**Elastic constant C33, lattice parameter a, elastic constant C12 and Young's modulus of crystals of space group P3m1 that contain nitrogen**

The elastic constant C33, lattice parameter a, elastic constant C12 and Young's modulus shown below were not measured but calculated, with PBEsol in VASP 6.6.1, for 15 crystals of space group P3m1 that contain nitrogen.

\begin{tabular}{lrrrr}
\hline
crystal & C33 (GPa) & a (Å) & C12 (GPa) & Young's modulus (GPa) \\
\hline
In3P2N & 150.5 & 3.94 & 54 & 81.96 \\
GaIn2As2N & 150.9 & 3.93 & 49 & 80.85 \\
YScIn2N4 & 104.7 & 3.65 & 118 & 101.21 \\
Ga2PN & 254.2 & 3.50 & 80 & 145.72 \\
ScIn2N3 & 231.1 & 3.50 & 109 & 129.28 \\
AlGaIn4N6 & 286.8 & 3.40 & 106 & 168.39 \\
ZnCdNF & 108.8 & 3.39 & 92 & 52.66 \\
CdGeN2 & 320.2 & 3.28 & 93 & 128.97 \\
ScAl2N3 & 374.2 & 3.24 & 116 & 162.77 \\
MgGeN2 & 281.2 & 3.21 & 98 & 183.88 \\
B3AsPN & 479.1 & 3.09 & 169 & 235.69 \\
Ta3MoN2 & 453.1 & 3.07 & 148 & 305.81 \\
TiTa3N2 & 447.0 & 3.05 & 143 & 322.24 \\
TiTaN & 460.6 & 3.02 & 155 & 333.09 \\
AlWN2 & 581.1 & 2.97 & 160 & 272.33 \\
\hline
\end{tabular}

The lattice parameter a and the elastic constant C33 generally move in opposite directions here: where the lattice parameter a is larger, the elastic constant C33 is usually lower. We should not expect the rule to hold for every pair. For Ga2PN and ZnCdNF, the lattice parameter a values are 3.50 Å and 3.39 Å, so Ga2PN has the larger one, but the elastic constant C33 values are 254.2 GPa and 108.8 GPa, and the elastic constant C33 of Ga2PN is higher. Another case worth looking at is In3P2N, whose lattice parameter a of 3.94 Å is larger than the 3.65 Å of YScIn2N4, while its elastic constant C33 of 150.5 GPa is nevertheless higher than the 104.7 GPa we find for YScIn2N4. If we sort the table by lattice parameter a, In3P2N comes out on top with 3.94 Å, and AlWN2 sits at the bottom with 2.97 Å. It can also help to split the table into groups. The 5 crystals that contain indium have a mean lattice parameter a of 3.68 Å, while the rest have a mean of 3.18 Å.